For 10 crystals of three elements I calculated the bulk modulus, longitudinal speed of sound and Poisson's ratio with PBE, using the unnamed code. The results are in the table.

| crystal | structure | bulk modulus (GPa) | longitudinal speed of sound (km/s) | Poisson's ratio |
|---|---|---|---|---|
| Li2MgBi | P4/mmm | 31.08 | 3.665 | 0.180 |
| SnPb2S3 | P-3m1 | 52.88 | 3.771 | 0.257 |
| InAgS2 | I-42d | 52.29 | 3.953 | 0.361 |
| Hf5GeN8 | Pm | 120.66 | 4.698 | 0.334 |
| AlGa4As5 | I-4m2 | 62.11 | 4.934 | 0.232 |
| HfGeN2 | R-3m | 158.53 | 5.673 | 0.246 |
| Ta3NbP4 | C2 | 200.71 | 6.045 | 0.249 |
| Y3GaO6 | R3 | 139.94 | 6.368 | 0.319 |
| CoCO3 | R-3c | 115.89 | 6.651 | 0.310 |
| VSiC2 | P3m1 | 205.45 | 9.245 | 0.301 |

Of all entries, VSiC2 comes out with the highest bulk modulus (205.45 GPa). The lowest bulk modulus is that of Li2MgBi, at 31.08 GPa. Sorting by longitudinal speed of sound roughly sorts by bulk modulus too, since higher longitudinal speeds of sound tend to come with higher bulk moduli. One pair that does not fit is CoCO3 (longitudinal speed of sound 6.651 km/s, bulk modulus 115.89 GPa) and HfGeN2 (longitudinal speed of sound 5.673 km/s, bulk modulus 158.53 GPa). The longitudinal speed of sound of CoCO3 is higher, and still its bulk modulus is lower.